Calculations with LDA in Quantum ESPRESSO 7.5 give the formation energy and band gap of 9 crystals of space group R3m that contain sulfur. The table collects the results. The mean atomic mass is not a result of the calculations. It follows directly from the formula.

| crystal | formation energy (eV/atom) | band gap (eV) | mean atomic mass (u) |
|---|---|---|---|
| NaAlSeS | −1.166 | 1.61 | 40.25 |
| Al4Cd2Se7S | −0.812 | 1.42 | 65.54 |
| MgZn4HgS6 | −0.864 | 0.91 | 56.56 |
| MgZn4PbS6 | −0.867 | 0.59 | 57.12 |
| MgSnSeS | −0.894 | 0.29 | 63.51 |
| Zn3BeHg3S7 | −0.586 | 0.24 | 73.67 |
| Cd5Te4S | −0.378 | 0.17 | 110.45 |
| AgAuSeS | 0.108 | 0.00 | 103.97 |
| CdHgS2 | −0.454 | 0.00 | 94.28 |

Crystals with a larger band gap tend to have a lower mean atomic mass. The rule is not strict. Not every pair follows this. Al4Cd2Se7S has a band gap of 1.42 eV, and MgZn4PbS6 one of 0.59 eV. The mean atomic mass of Al4Cd2Se7S is higher, however, at 65.54 u compared with 57.12 u.